Point defects in crystals that contain indium: change in volume per atom and distance to the site's neighbours

Calculated values of the change in volume per atom and distance to the site's neighbours are reported here for 12 point defects in crystals that contain indium. All calculations used r2SCAN+SOC as implemented in the unnamed code.

| crystal | crystal structure | defect | change in volume (%) | mean distance to neighbours (Å) |
|---|---|---|---|---|
| GaInTe2 | I4/mcm | 6.25% S | −1.2 | 2.3028 |
| AgInTe2 | P-4m2 | Ga-doped, cell of 32 atoms | −1.3 | 2.6689 |
| Mg2InSn | Cmmm | 25% Pb | 7.6 | 3.2768 |
| In3Pd2 | P-3m1 | 11.1% Pb | 2.1 | 2.8260 |
| Sc2InN3 | Immm | 10% Zr | 0.5 | 2.2474 |
| InNi | CsCl type | Zn-doped, cell of 32 atoms | −1.4 | 2.6191 |
| InS | Pnnm | 12.5% Te | −6.3 | 2.8757 |
| Ga3In2Sb5 | R3m | Pb-doped, cell of 30 atoms | 1.3 | 2.9122 |
| Zr6In2Co | P-62m | Sc-doped, cell of 27 atoms | 0.2 | 3.2343 |
| Nb3In | Pm-3n | Ti-doped, cell of 32 atoms | −0.1 | 3.0865 |
| In2CuAsSe2 | I-4m2 | Sb-doped, cell of 30 atoms | 1.4 | 2.6552 |
| Sc3InN | Pm-3m | P-doped, cell of 40 atoms | 3.7 | 2.4099 |

The change in volume per atom and the distance to the site's neighbours of these crystals do not appear to be related in any systematic way. The largest change in volume per atom in the table belongs to Mg2InSn with 25% Pb (7.6 %). The smallest belongs to InS with 12.5% Te (−6.3 %).